# Data brief: degree of spin polarisation near the Fermi level and maximum atomic spin moment of crystals that contain platinum

Calculated values of degree of spin polarisation near the Fermi level and maximum atomic spin moment are given for 9 crystals that contain platinum. The calculations used rSCAN in VASP. The geometries used were relaxed with PBE in advance. Unlike the other columns, the mean atomic mass comes from the formula alone.

```
crystal             mean atomic mass (u)  degree of spin polarisation (%)  max. spin moment of an atom (μB)
Fe3Co2Pt (Cmmm)                    80.08                             59.0                               3.1
ScTaFe3Pt3 (P-4m2)                122.34                             87.1                               2.5
Co2NiPt (I4/mmm)                   92.91                             63.5                               2.1
MnPt3 (Cu3Au type)                160.04                             19.7                               4.0
Ni2PdPt (P4mm)                    104.72                             61.3                               0.9
Fe2Co3Pt3 (P-4m2)                 109.22                             57.3                               3.3
Co4PdPt (R-3m)                     89.54                             73.8                               2.1
MnFeNi3Pt3 (P4mm)                 109.01                             35.9                               3.9
FeCoPt2 (Cmmm)                    126.23                             56.1                               3.3
```

ScTaFe3Pt3 has the highest degree of spin polarisation near the Fermi level (87.1 %), while MnPt3 has the lowest degree of spin polarisation near the Fermi level (19.7 %). On the whole, the maximum atomic spin moment falls as the degree of spin polarisation near the Fermi level rises. ScTaFe3Pt3 and Ni2PdPt run against this: ScTaFe3Pt3 has the higher degree of spin polarisation near the Fermi level (87.1 % against 61.3 %), yet its maximum atomic spin moment is larger, 2.5 μB against 0.9 μB.